## Calculated elastic constant C11, mean nearest-neighbour distance and elastic constant C44 of crystals of space group R-3m

Listed below are the elastic constant C11, mean nearest-neighbour distance and elastic constant C44 of 12 crystals of space group R-3m. All values were obtained from calculations with MACE-MPA-0 in MACE.

| crystal | C11 (GPa) | mean nearest-neighbour distance (Å) | C44 (GPa) |
|---|---|---|---|
| Hf2V3N5 | 387.5 | 2.12 | 138 |
| YNbC2 | 371.7 | 2.33 | 122 |
| FeCo2Ni4 | 344.7 | 2.48 | 81 |
| LaMgPO | 138.1 | 2.46 | 58 |
| Ni3IrSi8 | 207.2 | 2.36 | 45 |
| Al5Ni2 | 125.4 | 2.51 | 44 |
| Al2NiAg | 144.1 | 2.56 | 31 |
| GaAuS2 | 94.1 | 2.36 | 15 |
| Li4HgP2 | 76.9 | 2.51 | 9 |
| Cd2AsI | 59.7 | 2.93 | 4 |
| Cs4VBiCl12 | 15.7 | 2.76 | 4 |
| Cd2SbI | 39.3 | 3.06 | 3 |

Crystals with a larger mean nearest-neighbour distance mostly have a lower elastic constant C44. This does not hold for FeCo2Ni4 and GaAuS2. The mean nearest-neighbour distance of FeCo2Ni4 is larger (2.48 Å against 2.36 Å), but its elastic constant C44 is higher (81 GPa against 15 GPa). For YNbC2 and Ni3IrSi8, the mean nearest-neighbour distance is almost equal (2.33 Å and 2.36 Å), while the elastic constant C44 is clearly not (122 GPa and 45 GPa).